# Computed band gaps for crystals that contain magnesium

For 8 crystals that contain magnesium, the band gaps given here were obtained from HSE06@PBE calculations carried out with GPAW. The crystal structures used here had been relaxed beforehand with PBE. The mean atomic mass is fixed by the formula of each crystal and is therefore not a calculated quantity.

| crystal | mean atomic mass (u) | band gap (eV) |
|---|---|---|
| MgCd5Te3Se2S (Cm) | 97 | 1.214 |
| Mg4Zn4Te5Se3 (Pm) | 77 | 1.959 |
| MgSnAs2 (I-42d) | 73 | 0.963 |
| MgZn3Cd2O6 (R3) | 45 | 2.147 |
| Mg2TaAlO6 (Fm-3m) | 35 | 3.105 |
| MgSeO4 (Cmcm) | 28 | 4.881 |
| Mg10ZnCdO12 (P-1) | 26 | 4.676 |
| Mg2SiO4 (I-42d) | 20 | 5.944 |

- Among the entries, Mg2SiO4 has the largest band gap at 5.944 eV, while MgSnAs2 has the smallest, at 0.963 eV.
- The mean atomic mass and the band gap tend to move in opposite directions: where the mean atomic mass is higher, the band gap is mostly smaller.
- This is not without exceptions. MgCd5Te3Se2S, whose mean atomic mass of 97 u is higher than that of MgSnAs2 (73 u), has a band gap of 1.214 eV, which is larger than the 0.963 eV of MgSnAs2.
- For the 5 crystals that contain oxygen, the mean band gap comes to 4.151 eV, and for the others to 1.379 eV.